For 19 crystals of two elements, the table gives the heat capacity at 300 K, longitudinal speed of sound and shear modulus that PBEsol calculations in Quantum ESPRESSO yield.

```
crystal,structure,isobaric heat capacity at 300 K (J/(K·mol of atoms)),longitudinal speed of sound (km/s),shear modulus (GPa)
BeO,wurtzite,12.89,11.86,154.17
Ta2C,CdI2 type,19.93,5.58,150.77
GeO2,rutile,17.46,8.11,131.06
AlRu,CsCl type,22.92,6.83,116.00
Ta7W,Im-3m,25.20,4.26,71.34
BeSe,zinc blende,19.74,5.92,53.79
SiGe7,P-43m,22.82,5.29,50.86
CaZn5,P6/mmm,24.95,4.79,48.72
AgAu,P4/mmm,25.44,3.60,35.43
PtS,P4_2/mmc,21.58,4.35,33.90
InP,zinc blende,22.65,4.79,32.26
Au3Pd,Cu3Au type,25.34,3.53,28.66
BaSe,rock salt,24.92,3.73,22.79
La3Y,Cu3Au type,25.78,3.08,20.24
CaPb3,Cu3Au type,25.73,2.69,18.98
LaHg,CsCl type,25.98,2.85,16.81
CdSe,zinc blende,24.10,3.59,15.33
CaLa,P4/mmm,25.71,3.16,11.92
BaBr2,fluorite,25.51,3.06,10.33
```

In most cases, a crystal with a higher shear modulus also shows a higher longitudinal speed of sound. La3Y runs against this tendency: its shear modulus is higher than that of CdSe (20.24 GPa against 15.33 GPa), yet its longitudinal speed of sound is lower (3.08 km/s against 3.59 km/s). On average, the shear modulus is 16.32 GPa for the 3 crystals that contain lanthanum and 60.90 GPa for the rest.